### Young's modulus and formation energy for a set of crystals of four elements

The table below lists the Young's modulus and formation energy of 12 crystals of four elements, calculated with r2SCAN in the unnamed plane-wave code.

\begin{tabular}{lrr}
\hline
crystal & Young's modulus (GPa) & formation energy (eV/atom) \\
\hline
BaSrHf2O6 (Cmmm) & 257.45 & -3.6348 \\
KLaZr2O6 (Fm-3m) & 237.34 & -3.3798 \\
Mg4SiSnO8 (F-43m) & 221.96 & -2.7168 \\
Hf2NbCN2 (P3m1) & 446.06 & -1.4855 \\
Bi4TeSeO4 (Cmmm) & 85.37 & -0.9911 \\
Zr4NiPd3Sn4 (P-43m) & 168.75 & -0.8368 \\
TaVWC2 (R3m) & 397.39 & -0.4490 \\
Al6Sb3As2P (P31m) & 94.20 & -0.4048 \\
GaIn2Sb2As (Imm2) & 67.75 & -0.2612 \\
AlCu2AgTe4 (I-42m) & 27.73 & -0.2233 \\
CdCu2SiTe4 (Aem2) & 50.18 & -0.1515 \\
NiCuAgSn (F-43m) & 85.76 & 0.0531 \\
\hline
\end{tabular}

A higher Young's modulus mostly goes together with a lower formation energy in this table. An exception is found for TaVWC2 and Mg4SiSnO8: TaVWC2 has the higher Young's modulus of the two (397.39 GPa against 221.96 GPa), yet its formation energy is higher (-0.4490 eV/atom against -2.7168 eV/atom). Of all entries, Hf2NbCN2 has the highest Young's modulus, at 446.06 GPa, while AlCu2AgTe4 has the lowest Young's modulus, at 27.73 GPa.